For 13 crystals that contain antimony, the table gives the densities of states near the Fermi level that CP2K yields at the PBE level. A relaxation with PBEsol precedes these calculations and fixes the structures. The column for mean atomic mass follows directly from each formula and involves no calculation of the crystal.

```json
[
  {"crystal": "Ti3Sb", "structure": "Pm-3n", "mean atomic mass (u)": 66.34, "DOS within 0.2 eV of the Fermi level (states/eV per atom)": 1.616},
  {"crystal": "MgSiSb2", "structure": "P4/mmm", "mean atomic mass (u)": 73.98, "DOS within 0.2 eV of the Fermi level (states/eV per atom)": 0.490},
  {"crystal": "CuSiSb2", "structure": "P4/mmm", "mean atomic mass (u)": 83.79, "DOS within 0.2 eV of the Fermi level (states/eV per atom)": 0.489},
  {"crystal": "Y3Ga2Ir2Sb2", "structure": "C2/m", "mean atomic mass (u)": 114.90, "DOS within 0.2 eV of the Fermi level (states/eV per atom)": 0.444},
  {"crystal": "Zn2Sb", "structure": "P4/nmm", "mean atomic mass (u)": 84.17, "DOS within 0.2 eV of the Fermi level (states/eV per atom)": 0.351},
  {"crystal": "MgSb2", "structure": "P2_1/m", "mean atomic mass (u)": 89.27, "DOS within 0.2 eV of the Fermi level (states/eV per atom)": 0.323},
  {"crystal": "SrAl2InSb", "structure": "P3m1", "mean atomic mass (u)": 75.63, "DOS within 0.2 eV of the Fermi level (states/eV per atom)": 0.312},
  {"crystal": "In4Bi3Sb", "structure": "Amm2", "mean atomic mass (u)": 151.00, "DOS within 0.2 eV of the Fermi level (states/eV per atom)": 0.284},
  {"crystal": "NbSn2SbO6", "structure": "Pmm2", "mean atomic mass (u)": 54.81, "DOS within 0.2 eV of the Fermi level (states/eV per atom)": 0.235},
  {"crystal": "SrAg4BiSb", "structure": "R3m", "mean atomic mass (u)": 121.41, "DOS within 0.2 eV of the Fermi level (states/eV per atom)": 0.187},
  {"crystal": "GaBSbN", "structure": "R3m", "mean atomic mass (u)": 54.08, "DOS within 0.2 eV of the Fermi level (states/eV per atom)": 0.123},
  {"crystal": "GaIn2SbAs2", "structure": "P3m1", "mean atomic mass (u)": 95.16, "DOS within 0.2 eV of the Fermi level (states/eV per atom)": 0.075},
  {"crystal": "Ga2InSb2As", "structure": "P3m1", "mean atomic mass (u)": 95.45, "DOS within 0.2 eV of the Fermi level (states/eV per atom)": 0.072}
]
```

The density of states near the Fermi level ranges from 0.072 states/eV per atom for Ga2InSb2As to 1.616 states/eV per atom for Ti3Sb. Across the table, the density of states near the Fermi level gives no clear guide to the mean atomic mass.